**Computed maximum atomic spin moment and gap between filled and empty levels for point defects in crystals that contain fluorine**

The maximum atomic spin moment and gap between filled and empty levels reported here for 12 point defects in crystals that contain fluorine are calculated values. I obtained them with HSE06@PBE, as implemented in GPAW, and list them in the table. I took the crystal structures from earlier relaxations performed with PBEsol.

| crystal | crystal structure | defect | max. spin moment of an atom (μB) | gap between filled and empty levels (eV) |
|---|---|---|---|---|
| MgF2 | rutile | 6.25% O, −2.4% biaxial strain in the (001) plane | 0.51 | 4.3 |
| NaF | rock salt | H interstitial, cell of 33 atoms | 0.25 | 4.2 |
| MgCdF4 | Cmmm | 12.5% O, +1.5% biaxial strain in the (010) plane | 0.52 | 3.4 |
| CsAs4F13 | I-4 | F vacancy (site 2 of 4), cell of 35 atoms | 0.34 | 2.7 |
| CsBrF4 | Immm | Se-doped, cell of 24 atoms | 0.34 | 2.6 |
| SrCdF4 | R-3m | Ag-doped, cell of 24 atoms | 0.56 | 2.6 |
| Sr3CaHF7 | Amm2 | F vacancy (site 2 of 5), cell of 23 atoms | 0.03 | 1.6 |
| TlPF6 | R-3m | Pb-doped, −1% biaxial strain in the (0001) plane, cell of 32 atoms | 0.25 | 1.4 |
| PbF2 | Immm | 12.5% O, +1.6% biaxial strain in the (110) plane | 0.24 | 1.3 |
| InF3 | R-3c | Pb-doped, −1.5% biaxial strain in the (0001) plane, cell of 32 atoms | 0.30 | 1.1 |
| BaClF | P4/nmm | Cl vacancy, cell of 23 atoms | 0.02 | 1.1 |
| BaF2 | fluorite | Li interstitial, cell of 25 atoms | 0.03 | 0.9 |

On the whole, the gap between filled and empty levels rises with the maximum atomic spin moment: where the maximum atomic spin moment is larger, the gap between filled and empty levels is mostly larger too. An exception is Ag-doped SrCdF4: its maximum atomic spin moment of 0.56 μB is larger than that of the H interstitial in NaF (0.25 μB), but its gap between filled and empty levels is smaller, 2.6 eV compared with 4.2 eV.